Listed here are 12 films with (110) faces that contain magnesium and their mean nearest-neighbour distance, surface energy and band gap, each value calculated by the unnamed code with PBE.

| crystal | crystal structure | film | mean nearest-neighbour distance (Å) | surface energy (J/m²) | band gap (eV) |
|---|---|---|---|---|---|
| CaMgGe(110) | half-Heusler | 4.8 Å | 2.804 | 0.627 | 0.58 |
| MgHgS2(110) | P4/mmm | 16.3 Å | 2.651 | 0.222 | 0.00 |
| MgSe(110) | rock salt | 11.7 Å | 2.629 | 0.678 | 1.19 |
| MgZnSe2(110) | P4/mmm | 8.2 Å | 2.647 | 0.263 | 0.00 |
| MgZn2O3(110) | Cmc2_1 | 9.7 Å | 1.935 | 1.038 | 1.85 |
| MgZn2CdO4(110) | Amm2 | 7.7 Å | 1.939 | 1.035 | 0.66 |
| LaMg(110) | CsCl type | 11.2 Å | 3.380 | 0.794 | 0.00 |
| MgZnCd2S2O2(110) | Amm2 | 8.7 Å | 2.091 | 0.644 | 1.27 |
| MgTiTlAg(110) | F-43m | 4.8 Å | 2.802 | 0.728 | 0.00 |
| MgO(110) | rock salt | 6.0 Å | 2.009 | 2.083 | 1.97 |
| MgSiP2(110) | I-42d | 4.1 Å | 2.241 | 0.653 | 1.42 |
| Mg2ZnAg(110) | Heusler | 7.0 Å | 2.862 | 0.749 | 0.00 |

Crystals with a larger mean nearest-neighbour distance mostly have a smaller band gap, with some exceptions. CaMgGe(110) and MgZnSe2(110) go against this: CaMgGe(110) has the larger mean nearest-neighbour distance (2.804 Å against 2.647 Å) but the larger band gap (0.58 eV against 0.00 eV).

A further exception is MgSiP2(110) versus MgZn2CdO4(110). Despite the larger mean nearest-neighbour distance of MgSiP2(110), 2.241 Å against 1.939 Å, its band gap is larger, 1.42 eV against 0.66 eV. With mean nearest-neighbour distance at 1.935 Å for MgZn2O3(110) and 1.939 Å for MgZn2CdO4(110), band gap still separates them: 1.85 eV and 0.66 eV. Of all entries, LaMg(110) has the largest mean nearest-neighbour distance, 3.380 Å, and MgZn2O3(110) the smallest mean nearest-neighbour distance, 1.935 Å.